### The density of states near the Fermi level and mean nearest-neighbour distance of crystals that contain tellurium

For a first look at crystals that contain tellurium, the table shows the density of states near the Fermi level and mean nearest-neighbour distance of 10 of them, as calculated with WC in SIESTA. One column is different from the rest: the mean atomic mass follows from the formula and is not a calculated result. Keep in mind that calculations like these don't tell us whether all of these crystals can actually be made. Some of them exist only on paper.

| crystal | structure | mean atomic mass (u) | DOS within 0.2 eV of the Fermi level (states/eV per atom) | mean nearest-neighbour distance (Å) |
|---|---|---|---|---|
| GaTe | rock salt | 98.66 | 0.394 | 2.93 |
| ZnSnTeC | R3m | 80.93 | 0.137 | 2.23 |
| FeTe | rock salt | 91.72 | 2.187 | 2.71 |
| AlTe | rock salt | 77.29 | 0.436 | 2.92 |
| InTe | rock salt | 121.21 | 0.463 | 3.10 |
| LiCu2AgTe2 | P-3m1 | 82.85 | 0.069 | 2.69 |
| HgTe | rock salt | 164.09 | 0.531 | 2.98 |
| Ni6SbTe2 | I4mm | 81.01 | 0.769 | 2.56 |
| Hg2PbTeSe2 | Immm | 148.99 | 0.261 | 2.86 |
| CuAuTe2 | R-3m | 128.93 | 0.485 | 2.76 |

The density of states near the Fermi level does not follow the mean atomic mass in any clear way for these crystals.